**Mean nearest-neighbour distance, product of resistivity and mean free path and lattice parameter c of crystals of space group R-3m that contain ruthenium**

This section reports calculated values of the mean nearest-neighbour distance, product of resistivity and mean free path and lattice parameter c for 6 crystals of space group R-3m that contain ruthenium. All calculations were carried out in the unnamed plane-wave code at the PBEsol level.

| crystal | mean nearest-neighbour distance (Å) | resistivity × mean free path (×10⁻¹⁶ Ω m²) | c (Å) |
|---|---|---|---|
| RhRu | 2.660 | 4.122 | 13.13 |
| RuMo | 2.728 | 4.668 | 13.37 |
| Ru | 2.616 | 5.505 | 19.22 |
| PdRuO2 | 2.014 | 8.351 | 19.39 |
| AgRu | 2.710 | 5.359 | 13.99 |
| IrRu | 2.685 | 4.013 | 13.16 |

As a rule, though not without exceptions, a larger lattice parameter c is accompanied by a larger product of resistivity and mean free path. A counterexample is provided by IrRu and RhRu. The former has the larger lattice parameter c, 13.16 Å as opposed to 13.13 Å, but the smaller product of resistivity and mean free path, 4.013 ×10⁻¹⁶ Ω m² as opposed to 4.122 ×10⁻¹⁶ Ω m². The product of resistivity and mean free path ranges from 4.013 ×10⁻¹⁶ Ω m² for IrRu to 8.351 ×10⁻¹⁶ Ω m² for PdRuO2. The crystals Ru and PdRuO2 have nearly the same lattice parameter c (19.22 Å and 19.39 Å) but clearly different values of product of resistivity and mean free path (5.505 ×10⁻¹⁶ Ω m² and 8.351 ×10⁻¹⁶ Ω m²).